# Calculated net spin moments per atom of crystals that contain cobalt

This report covers 11 crystals that contain cobalt. Their net spin moments per atom were obtained from PBE calculations carried out in SIESTA and are given in the following table. Structural relaxation had been carried out in advance with PBEsol, and the resulting geometries were used as given. The mean atomic mass listed in the table is not a result of the calculations but follows directly from the chemical formula.

<table>
<tr><th>crystal</th><th>mean atomic mass (u)</th><th>net moment per atom (μB)</th></tr>
<tr><td>In8Co2AgAu (P422)</td><td>111.77</td><td>0.07</td></tr>
<tr><td>Ta2NbCo3SiGe2 (Amm2)</td><td>89.44</td><td>0.15</td></tr>
<tr><td>In2Co3Cu3Ag3Pd (P3m1)</td><td>85.59</td><td>0.39</td></tr>
<tr><td>Co4NiCu5 (P4/mmm)</td><td>61.22</td><td>0.63</td></tr>
<tr><td>CoNiPt2 (I-4m2)</td><td>126.95</td><td>0.82</td></tr>
<tr><td>MnFe4CoO8 (F-43m)</td><td>33.23</td><td>0.86</td></tr>
<tr><td>Co8CuAg2Ir (Pm)</td><td>78.58</td><td>1.12</td></tr>
<tr><td>Co5Ni4Pt (P3m1)</td><td>72.45</td><td>1.17</td></tr>
<tr><td>Co3NiRh (Imm2)</td><td>67.68</td><td>1.29</td></tr>
<tr><td>Mn2Fe2Co10NiPd (I4/mmm)</td><td>61.00</td><td>1.44</td></tr>
<tr><td>FeCo (P2/c)</td><td>57.39</td><td>2.17</td></tr>
</table>

The table shows a tendency for the mean atomic mass to decrease as the net spin moment per atom increases, though not without exceptions. The comparison of Co8CuAg2Ir with Co4NiCu5 runs against this tendency. Although the net spin moment per atom of Co8CuAg2Ir is larger, at 1.12 μB compared with 0.63 μB, its mean atomic mass of 78.58 u is higher than the 61.22 u of Co4NiCu5. The values of net spin moment per atom are bounded by those of FeCo and In8Co2AgAu, at 2.17 μB and 0.07 μB respectively. For the 3 entries that contain iron, the mean net spin moment per atom amounts to 1.49 μB, as against 0.70 μB for the remainder.